Using VASP with rev-vdW-DF2+U, band gaps were computed for 6 crystals of four elements, and these values make up the table below. All geometries come from an earlier relaxation with r2SCAN. Only the mean atomic mass was obtained without calculation, simply from the formula.

| crystal | structure | band gap (eV) | mean atomic mass (u) |
|---|---|---|---|
| ZrTi2Pb3O9 | Cmmm | 2.6 | 63.5 |
| BaHfSn2O7 | Imma | 2.3 | 60.5 |
| ZnCd3HgSe5 | Cc | 0.2 | 99.8 |
| TiRu2BiO6 | R3 | 0.0 | 55.5 |
| Sr2TaFeO6 | P4/mmm | 0.0 | 50.8 |
| K4VBiCl12 | R-3m | 0.0 | 46.8 |

As a rule, though not without exceptions, a larger band gap goes together with a higher mean atomic mass in this table. Against the tendency, ZrTi2Pb3O9 combines a larger band gap than ZnCd3HgSe5 (2.6 eV against 0.2 eV) with a mean atomic mass that is lower (63.5 u against 99.8 u).